# Band gap and volume per atom of crystals that contain tellurium, calculated

The table gives band gap and volume per atom of 14 crystals that contain tellurium. These are calculated values, obtained with revPBE+D3(BJ) in CP2K 2026.2.

```
crystal    structure  band gap (eV)  volume per atom (Å³)
BiSbTe3         R-3m          0.000                31.896
In2TeC           R3m          0.000                24.547
CdHgTeSe        Pmm2          0.000                31.660
AgTe3          Im-3m          0.000                27.294
MgTe2           R-3m          0.000                31.802
Hg4Te2SeS         Pm          0.000                30.991
InCuTe2        I-42d          0.171                29.879
InTe        P6_3/mmc          0.284                34.916
GaCuTe2        I-42d          0.460                26.947
AgBiTeSe         R3m          0.594                31.014
Cd4TeSe3       P-43m          0.620                29.753
BiTeCl        P6_3mc          1.180                31.553
CaTe       rock salt          1.467                30.483
SrTe       rock salt          1.796                35.623
```

There is no clear trend between the volume per atom and the band gap here. A similar volume per atom does not mean a similar band gap. MgTe2 and BiTeCl show 31.802 Å³ and 31.553 Å³, but 0.000 eV and 1.180 eV.